## Surface energy and mean nearest-neighbour distance for a set of films with (100) faces

For 11 films with (100) faces, the following table gives the surface energy and mean nearest-neighbour distance as calculated with MACE-MPA-0 in MACE.

```
crystal,crystal structure,film,surface energy (J/m²),mean nearest-neighbour distance (Å)
In5BiSb4(100),Imm2,9.3 Å,0.4,2.852
NbW2Mo2(100),C2/m,6.5 Å,3.6,2.692
TiTaRu2(100),Pmma,6.6 Å,2.0,2.656
ReMo4(100),C2/m,12.7 Å,3.0,2.630
Ni3Sn(100),Pmmn,4.2 Å,1.3,2.528
Al4Ni3Pt(100),Cmmm,14.6 Å,1.9,2.491
CoNiSi2(100),Pmn2_1,6.3 Å,2.0,2.239
SrZrO3(100),Pnma,8.7 Å,1.1,2.143
NaAuO2(100),C2/m,6.0 Å,0.3,2.135
Sr2HfSnO6(100),I4/m,8.5 Å,1.2,2.130
Sc3Al2N5(100),C2/m,13.3 Å,2.7,2.029
```

We find no clear connection between the surface energy and the mean nearest-neighbour distance of these crystals. NbW2Mo2(100) has the highest surface energy in the table, 3.6 J/m², and NaAuO2(100) has the lowest, 0.3 J/m². Of the crystals in the table, 3 contain oxygen. Their mean surface energy is 0.9 J/m², that of the others 2.1 J/m².